The formation energy, lattice parameter a, minimum direct gap and density of crystals of space group R3m that contain sulfur

Using the unnamed code with r2SCAN+D3(BJ), the formation energy, lattice parameter a, minimum direct gap and density were calculated for each of 10 crystals of space group R3m that contain sulfur, and the table records the results.

| crystal | formation energy (eV/atom) | a (Å) | minimum direct gap (eV) | density (g/cm³) |
|---|---|---|---|---|
| BiSbTe2S | -0.2324 | 4.2053 | 0.35 | 6.714 |
| MoSeS | -0.9022 | 3.2364 | 1.69 | 6.020 |
| InBiS3 | -0.6523 | 3.9012 | 1.52 | 5.772 |
| Cd5Te2Se2S | -0.6441 | 4.3951 | 0.46 | 5.569 |
| Zn5Te2Se2S | -0.7017 | 4.0781 | 0.91 | 5.356 |
| In2SeS | -0.7082 | 3.9483 | 1.01 | 5.064 |
| Zn3CdSe2S2 | -0.8726 | 3.9652 | 1.85 | 4.965 |
| AlAgSeS | -0.6717 | 3.9976 | 0.22 | 4.426 |
| Zn2In2S5 | -0.8518 | 3.8624 | 0.39 | 4.419 |
| ZnS | -1.0305 | 3.7891 | 2.80 | 4.197 |

The largest lattice parameter a in the table belonged to Cd5Te2Se2S, at 4.3951 Å, while MoSeS had the smallest lattice parameter a, at 3.2364 Å. Crystals with a larger lattice parameter a mostly had a higher formation energy as well, though the tendency was not strict.

For Zn5Te2Se2S compared with InBiS3, the tendency was reversed. The lattice parameter a was 4.0781 Å against 3.9012 Å, while the formation energy was -0.7017 eV/atom against -0.6523 eV/atom, so Zn5Te2Se2S had the larger lattice parameter a and still the lower formation energy. For the 3 entries that contain tellurium, the mean lattice parameter a came to 4.2262 Å, whereas the other entries gave 3.8143 Å.